This table gives the density of states near the Fermi level and work function of 12 films with (10-10) faces. All values were calculated with PBE using CP2K. I took the geometries from a prior relaxation with PBEsol.

| crystal | crystal structure | film | DOS within 0.2 eV of the Fermi level (states/eV per atom) | work function (eV) |
|---|---|---|---|---|
| NiBi(10-10) | NiAs type | 3.6 Å | 1.3 | 4.52 |
| TiNbAlC(10-10) | P-3m1 | 10.6 Å | 0.6 | 3.76 |
| TiMoN2(10-10) | P-3m1 | 7.4 Å | 0.6 | 4.29 |
| CrPtSb2(10-10) | P-3m1 | 3.6 Å | 0.6 | 4.74 |
| LaZnPd2(10-10) | P6_3/mmc | 7.6 Å | 0.6 | 3.14 |
| TiSi(10-10) | NiAs type | 11.8 Å | 0.6 | 4.35 |
| CrSb(10-10) | NiAs type | 10.3 Å | 0.4 | 4.79 |
| Zr2NbN3(10-10) | – | 8 Å, Nb at the surface | 0.4 | 3.44 |
| Co2NiSi6(10-10) | P-3m1 | 9.8 Å | 0.4 | 4.92 |
| ZrHf2CN2(10-10) | P-3m1 | 8.4 Å | 0.3 | 3.78 |
| ZrTa2C3(10-10) | P-3m1 | 11.0 Å | 0.3 | 4.53 |
| PtTe2(10-10) | CdI2 type | 7.0 Å | 0.2 | 4.37 |

I obtain the largest work function for Co2NiSi6(10-10), with 4.92 eV, and the smallest for LaZnPd2(10-10), with 3.14 eV. For these crystals, knowing the work function says little about the density of states near the Fermi level. Separating the 3 crystals that contain nitrogen from the rest gives mean work functions of 3.84 eV and 4.35 eV, respectively.